**Point defects in crystals that contain oxygen: change in volume per atom and distance to the site's neighbours**

Below are the change in volume per atom and distance to the site's neighbours of 11 point defects in crystals that contain oxygen. None of these numbers are measured. They come from PET-OMAD-S+D3(BJ) calculations done in UPET 0.3.1.

\begin{tabular}{lrrrr}
\hline
crystal & crystal structure & defect & change in volume (\%) & mean distance to neighbours (Å) \\
\hline
GeSn3O8 & Pmmm & Ga-doped, cell of 24 atoms & -2.216 & 1.96 \\
SiO2 & rutile & B-doped, cell of 24 atoms & 1.328 & 1.91 \\
GaInCu2O4 & P-3m1 & Sn-doped, cell of 32 atoms & 2.849 & 2.12 \\
GeO2 & P4\_2/mnm & 6.25\% F, −1.6\% biaxial strain in the (001) plane & 1.092 & 2.03 \\
TiO2 & P4\_2/mnm & In-doped, +1.2\% biaxial strain in the (001) plane, cell of 24 atoms & 1.995 & 2.12 \\
Ba2ZrTiO6 & Fm-3m & Sc-doped, cell of 40 atoms & 1.650 & 2.05 \\
LiAlO2 & P4\_12\_12 & 6.25\% Mg & 0.840 & 1.98 \\
Ba2TiSnO6 & Amm2 & Zr-doped, cell of 40 atoms & 1.492 & 2.06 \\
BaSrZr2O6 & Imm2 & 16.7\% F & 2.260 & 2.23 \\
Sc2CdO4 & R3m & Zn-doped, cell of 28 atoms & -2.668 & 2.00 \\
CaMg3O8 & R-3 & Sr-doped, cell of 48 atoms & 2.748 & 2.42 \\
\hline
\end{tabular}

The distance to the site's neighbours is largest for Sr-doped CaMg3O8, with 2.42 Å, and smallest for B-doped SiO2, with 1.91 Å. In most cases, a crystal whose change in volume per atom is larger also has a distance to the site's neighbours that is larger. The trend does not hold everywhere. B-doped SiO2 has a larger change in volume per atom than Zn-doped Sc2CdO4 (1.328 % vs. −2.668 %), and still its distance to the site's neighbours (1.91 Å) is smaller than that of Zn-doped Sc2CdO4 (2.00 Å).